The table lists 12 films that contain yttrium. For each one it gives the mean nearest-neighbour distance and work function. All values were calculated with PBE in GPAW 26.7.0.

\begin{tabular}{lrrrr}
\hline
crystal & crystal structure & film & mean nearest-neighbour distance (Å) & work function (eV) \\
\hline
Y2In3Pd3(111) & – & 11 Å, Pd at the surface & 2.86 & 3.33 \\
YIrC2(010) & Amm2 & 11.6 Å & 1.85 & 4.16 \\
LaYAlGe2Sn(100) & – & 10 Å, La at the surface & 2.90 & 2.49 \\
YMnAs2(100) & P4/nmm & 5.8 Å & 2.62 & 3.96 \\
LuYAs2(001) & – & 12 Å, Lu at the surface & 2.84 & 4.14 \\
YSi(100) & Cmcm & 6.4 Å & 2.69 & 3.72 \\
YAs(001) & rock salt & 8.7 Å & 2.86 & 3.74 \\
YPt2Si2(100) & P4/nmm & 4.2 Å & 2.49 & 4.31 \\
YSc2Cu3(110) & – & 7 Å, Sc at the surface & 2.83 & 3.45 \\
YInAg(110) & I4mm & 9.9 Å & 3.00 & 3.51 \\
YCu(110) & – & 7 Å, Y at the surface & 2.93 & 3.19 \\
YMg(110) & CsCl type & 10.8 Å & 3.25 & 3.57 \\
\hline
\end{tabular}

Compare the mean nearest-neighbour distance and work function columns. Mostly, where the mean nearest-neighbour distance is larger, the work function is smaller. Not all crystals follow it. YMg(110) has a larger mean nearest-neighbour distance than Y2In3Pd3(111), 3.25 Å versus 2.86 Å. Its work function, however, is larger: 3.57 eV versus 3.33 eV.